The table lists the band gap and electron affinity of 6 films that contain arsenic, calculated with PBEsol in PySCF 2.15.1. Before these calculations, the structures had been relaxed using r2SCAN.

```json
[
  {"crystal": "Al2BAsP2(100)", "crystal structure": "I-4m2", "film": "3.6 Å", "band gap (eV)": 1.6, "electron affinity (eV)": 3.59},
  {"crystal": "AlAs(001)", "crystal structure": "Pa-3", "film": "7.0 Å", "band gap (eV)": 1.7, "electron affinity (eV)": 3.80},
  {"crystal": "In5Sb3As2(11-20)", "crystal structure": "R3m", "film": "9.0 Å", "band gap (eV)": 0.7, "electron affinity (eV)": 3.87},
  {"crystal": "In3SbAsP(010)", "crystal structure": "Imm2", "film": "8.9 Å", "band gap (eV)": 0.6, "electron affinity (eV)": 4.13},
  {"crystal": "AlIn2Sb2As(010)", "crystal structure": "Imm2", "film": "13.2 Å", "band gap (eV)": 0.4, "electron affinity (eV)": 4.18},
  {"crystal": "In2AgAsSe2(100)", "crystal structure": "I-4m2", "film": "4.3 Å", "band gap (eV)": 0.3, "electron affinity (eV)": 4.36}
]
```

Where the band gap is larger, the electron affinity is usually smaller, although the relation is not strict. The tendency does not hold for AlAs(001) and Al2BAsP2(100). Although AlAs(001) has a larger band gap (1.7 eV, against 1.6 eV for Al2BAsP2(100)), its electron affinity of 3.80 eV is larger than the 3.59 eV of Al2BAsP2(100).